I ran r2SCAN calculations in the unnamed code for 9 crystals that contain titanium, and the table collects their density, mean nearest-neighbour distance and c-axis product of resistivity and mean free path.

```
crystal	structure	density (g/cm³)	mean nearest-neighbour distance (Å)	c-axis product of resistivity and mean free path (×10⁻¹⁶ Ω m²)
ScTiSi	P4/nmm	3.69	2.728	41.9
TiCuS2	P-3m1	4.79	2.477	41.5
ZrTi	P-3m1	5.66	2.938	24.9
TiGa2Ag	P3m1	7.22	2.809	20.9
Ti2InN	R3m	6.51	2.313	19.7
TiGa	P4/mmm	6.32	2.794	12.4
Ti2AlCu	I4/mmm	5.16	2.762	10.3
TiTaNbN3	I4mm	9.76	2.134	7.9
Ti2TaMo3	P4/mmm	9.73	2.748	5.6
```

C-axis product of resistivity and mean free path ranges from 5.6 ×10⁻¹⁶ Ω m² for Ti2TaMo3 up to 41.9 ×10⁻¹⁶ Ω m² for ScTiSi. Where the c-axis product of resistivity and mean free path is larger, the density is usually lower. One case against the trend: for TiGa2Ag the c-axis product of resistivity and mean free path is 20.9 ×10⁻¹⁶ Ω m² and the density is 7.22 g/cm³, for Ti2AlCu the c-axis product of resistivity and mean free path is 10.3 ×10⁻¹⁶ Ω m² and the density is 5.16 g/cm³. The larger c-axis product of resistivity and mean free path here comes with the higher density.